Calculations with r2SCAN in GPAW were carried out for 9 point defects in crystals that contain platinum. The resulting distance to the site's neighbours and maximum gap near the Fermi level are summarized in the table.

```
crystal,crystal structure,defect,mean distance to neighbours (Å),max. gap near the Fermi level (eV)
YPtSb,half-Heusler,12.5% Ge,2.80,0.5
PtSnSe4,Imma,"In-doped, cell of 24 atoms",2.76,0.6
Na2PtH6,Fm-3m,"Pb-doped, cell of 36 atoms",2.68,2.8
TiPtSi,I-4m2,"25% Ta, −0.8% biaxial strain in the (001) plane",2.56,1.1
Pt4TeSe3S4,–,"25% Ga, sheet",2.55,1.1
PtAs2,Pa-3,"Co-doped, cell of 24 atoms",2.39,0.4
PtTe2,–,"7.14% P, sheet",2.39,0.4
PtP2,Pa-3,"Ni-doped, cell of 24 atoms",2.33,0.6
K2PtC2,P-3m1,25% B,1.41,0.7
```

The distance to the site's neighbours is largest for YPtSb with 12.5% Ge (2.80 Å) and smallest for K2PtC2 with 25% B (1.41 Å). When the crystals are compared by distance to the site's neighbours, no consistent pattern in the maximum gap near the Fermi level emerges.